Minimum direct gaps of crystals that contain selenium from calculation

For 10 crystals that contain selenium, we calculated the minimum direct gaps with PBEsol+D3(BJ), using VASP 6.6.1. The results are given below. The crystal structures had been relaxed with PBE+D3(BJ) before these calculations. No calculation enters the mean atomic mass, which is fixed by the chemical formula.

| crystal | structure | mean atomic mass (u) | minimum direct gap (eV) |
|---|---|---|---|
| GeAsSe | Pnna | 76 | 1.27 |
| Al2TeSe | R3m | 65 | 1.17 |
| Ga3InSe2S2 | P3m1 | 68 | 0.83 |
| Ga7InSe8 | P3m1 | 77 | 0.54 |
| In2SeS | P-3m1 | 85 | 0.46 |
| Sb2TeSeS | P2/m | 96 | 0.39 |
| AlAuSe2 | Pmn2_1 | 95 | 0.32 |
| In4Se3S | Cm | 91 | 0.31 |
| GaInSe2 | R3m | 86 | 0.25 |
| Ga2TeSe | P-3m1 | 87 | 0.18 |

Crystals with a larger minimum direct gap tend to have a lower mean atomic mass. Compared with GaInSe2, Sb2TeSeS has a larger minimum direct gap (0.39 eV against 0.25 eV) but a higher mean atomic mass (96 u against 86 u), contrary to the trend. The largest minimum direct gap in the set belongs to GeAsSe, at 1.27 eV, while Ga2TeSe has the smallest minimum direct gap, at 0.18 eV.